## Overview of the volumes per atom of crystals of space group Pmmm that contain oxygen

I computed the volumes per atom of 9 crystals of space group Pmmm that contain oxygen at the PBE level with the unnamed plane-wave code, and the table below summarizes the values. The mean atomic mass follows from the formula alone and is not a result of the calculations.

| crystal | mean atomic mass (u) | volume per atom (Å³) |
|---|---|---|
| LaNb2O2 | 71 | 23.70 |
| InCd3O | 94 | 22.40 |
| CuSnO | 66 | 20.09 |
| As2CO3 | 35 | 19.27 |
| Si4O | 26 | 18.40 |
| AlO2 | 20 | 15.44 |
| MgCd5O6 | 57 | 12.97 |
| MgCd3O4 | 53 | 12.69 |
| TiHO | 22 | 8.84 |

- The smallest volume per atom in this set is that of TiHO (8.84 Å³), and the largest is that of LaNb2O2 (23.70 Å³).
- There is a general tendency for the volume per atom to be larger when the mean atomic mass is higher.
- The tendency does not hold for MgCd5O6 and As2CO3. The mean atomic mass of MgCd5O6 is higher (57 u, against 35 u for As2CO3). Its volume per atom is smaller (12.97 Å³, against 19.27 Å³).